**Comparing density and volume per atom across crystals of three elements**

The density and volume per atom shown below were not measured but calculated, with SevenNet-l3i5 in SevenNet, for 18 crystals of three elements. The values of mean atomic mass are not outcomes of the calculations but follow from the formula of each crystal.

```
crystal,structure,density (g/cm³),volume per atom (Å³),mean atomic mass (u)
CuIrW2,Pmm2,17.62,14.692,155.9
LuPtBi,half-Heusler,12.93,24.778,193.0
PtIrSi2,Pmn2_1,12.28,14.997,110.9
Hg2TeS,P4/mmm,9.06,25.707,140.2
HfNiSi2,Pmn2_1,8.46,14.393,73.3
CeAgSn,P6_3mc,7.94,25.558,122.2
Cd4CI4,I4/mmm,6.56,27.264,107.7
Zr3HfSe8,Pmmm,6.36,23.584,90.3
CaGePb,half-Heusler,5.97,29.657,106.6
Zn2CdO3,P3m1,5.82,13.839,48.5
SiGe3O8,P2/m,5.59,9.260,31.2
HfWO5,I4mm,5.29,19.840,63.2
HfTi3O8,C222,5.04,12.351,37.5
Si3Ge3N8,C2,4.62,10.633,29.6
Ge3Sn3P8,R3,4.41,22.110,58.7
Ga4P3N,Cm,4.34,18.456,48.2
Zn2P2O7,C2/m,4.11,11.202,27.7
Ti2AlC,P6_3/mmc,4.00,13.991,33.7
```

Reading down the column, we find that the density is highest for CuIrW2, at 17.62 g/cm³, and lowest for Ti2AlC, at 4.00 g/cm³. As a rule of thumb for this table, a higher mean atomic mass mostly comes with a higher density, even if not every pair of crystals follows it.

The comparison of Ge3Sn3P8 with SiGe3O8 goes against the trend. Although Ge3Sn3P8 has the higher mean atomic mass of the two, 58.7 u rather than 31.2 u, its density is lower: 4.41 g/cm³ against 5.59 g/cm³. Comparing Ge3Sn3P8 and SiGe3O8, we find that Ge3Sn3P8 has the heavier atoms but still the lower density. Density is the mean atomic mass divided by the volume per atom, and the volume per atom of Ge3Sn3P8 is 22.110 Å³, compared with 9.260 Å³ for SiGe3O8. That difference in volume explains the result. The mean density is 4.29 g/cm³ for the 3 crystals that contain phosphorus and 7.84 g/cm³ for the crystals that remain.